Calculated substitution energy, change in volume per atom and distance to the site's neighbours for aluminium-doped crystals that contain carbon

This table lists the substitution energy, change in volume per atom and distance to the site's neighbours of 6 aluminium-doped crystals that contain carbon, calculated with MACE-MPA-0+D3(BJ) in MACE 0.3.16.

| crystal | crystal structure | defect | substitution energy (eV) | change in volume (%) | mean distance to neighbours (Å) |
|---|---|---|---|---|---|
| C | Ia-3 | Al-doped, cell of 32 atoms | 3.02 | 3.104 | 1.8745 |
| SiC | R3m | Al-doped, −1% biaxial strain in the (111) plane, cell of 32 atoms | 0.76 | 0.470 | 1.9723 |
| Si5SnC6 | Cm | Al-doped, cell of 24 atoms | 0.50 | 1.236 | 2.0117 |
| SnC | zinc blende | Al-doped, cell of 32 atoms | -1.18 | -1.922 | 2.0478 |
| HfSiC2 | P3m1 | Al-doped, cell of 32 atoms | 0.77 | 1.315 | 2.0954 |
| ZrSiC2 | R3m | Al-doped, cell of 28 atoms | 0.14 | 1.259 | 2.1622 |

Crystals with a higher substitution energy tend to have a larger change in volume per atom as well, although the relation is not strict. The tendency does not hold for Al-doped SiC and Al-doped ZrSiC2. Although the substitution energy of Al-doped SiC is higher (0.76 eV compared with 0.14 eV), its change in volume per atom, 0.470 %, is smaller than that of Al-doped ZrSiC2, 1.259 %. Within the table, the change in volume per atom is largest for Al-doped C, at 3.104 %, and smallest for Al-doped SnC, at -1.922 %. All defects in this set are neutral. Their energies refer to exchange of atoms with the pure elements.